## Maximum atomic spin moment, change in volume per atom and distance to the site's neighbours of point defects in crystals that contain cobalt

The following table gives the maximum atomic spin moment, change in volume per atom and distance to the site's neighbours of 11 point defects in crystals that contain cobalt, as calculated with PBEsol in VASP 6.6.1.

| crystal | crystal structure | defect | max. spin moment of an atom (μB) | change in volume (%) | mean distance to neighbours (Å) |
|---|---|---|---|---|---|
| Li2NbCo3O8 | P6_3mc | Sn-doped, cell of 28 atoms | 0.328 | 4.764 | 2.066 |
| FeCo7 | P4/mmm | 7.14% Au | 2.474 | 4.083 | 2.539 |
| CoNi2Cu3 | P3m1 | 25% Ga | 1.621 | 3.766 | 2.573 |
| CoMoSi | half-Heusler | Al-doped, cell of 24 atoms | 0.000 | 1.688 | 2.426 |
| Al7Co | P-1 | Mn-doped, cell of 32 atoms | 2.401 | 0.591 | 2.722 |
| FeCo2Ni | P4/mmm | 25% Al | 2.494 | 0.427 | 2.487 |
| Co4SiGe | Pmc2_1 | 6.25% Fe | 1.370 | 0.336 | 2.524 |
| Fe6CoPt | P4/mmm | 4.17% Mn | 2.769 | 0.202 | 2.548 |
| CoRh | R-3m | Ni-doped, cell of 32 atoms | 1.731 | -0.008 | 2.589 |
| Co | fcc | 3.7% Ni | 1.614 | -0.126 | 2.453 |
| Mg4CoO5 | R-3m | 20% N | 0.000 | -3.018 | 2.048 |

On the whole, the maximum atomic spin moment increased with the distance to the site's neighbours, so that crystals with a larger distance to the site's neighbours mostly had a larger maximum atomic spin moment. This did not hold for CoNi2Cu3 with 25% Ga and FeCo2Ni with 25% Al. The distance to the site's neighbours of CoNi2Cu3 with 25% Ga, 2.573 Å, exceeded that of FeCo2Ni with 25% Al, 2.487 Å, but the maximum atomic spin moment of CoNi2Cu3 with 25% Ga was smaller, at 1.621 μB against 2.494 μB. For the rest of the table the mean maximum atomic spin moment was 1.133 μB, whereas for the 3 crystals that contain iron it was 2.579 μB.